# Computed change in volume per atom and distance to the site's neighbours across point defects in crystals that contain sulfur

For this exercise we computed the change in volume per atom and distance to the site's neighbours of 12 point defects in crystals that contain sulfur with PBEsol, using GPAW, and collected the results in the following table.

| crystal | crystal structure | defect | change in volume (%) | mean distance to neighbours (Å) |
|---|---|---|---|---|
| Ge2TeS | R3m | 14.3% Bi | 0.48 | 2.92 |
| Cr2CdS4 | spinel | 12.5% Pt | 0.19 | 2.42 |
| IrS2 | Pa-3 | 25% Sb | 11.43 | 2.69 |
| Co2NiS4 | spinel | Pd-doped, cell of 28 atoms | 2.16 | 2.36 |
| AlGaIn2S6 | R3 | Sc-doped, cell of 30 atoms | -0.37 | 2.57 |
| Pb2TeS | R-3m | P-doped, cell of 28 atoms | -1.13 | 2.89 |
| AlInS3 | R3c | Pb-doped, cell of 30 atoms | 1.16 | 2.76 |
| AlGaS3 | R-3 | 12.5% Si | -0.15 | 2.41 |
| SnS | rock salt | Cu-doped, cell of 32 atoms | -3.27 | 2.67 |
| Ga3SbS4 | I4/mmm | Sn-doped, cell of 32 atoms | -0.14 | 2.71 |
| Zr2CS | P6_3/mmc | 25% N | -4.35 | 2.42 |
| Al2CdS4 | I-4 | 25% Si | 1.52 | 2.15 |

A plot of the change in volume per atom against the distance to the site's neighbours would show the points scattered without a clear trend. The change in volume per atom is largest for IrS2 with 25% Sb, at 11.43 %, and smallest for Zr2CS with 25% N, at -4.35 %.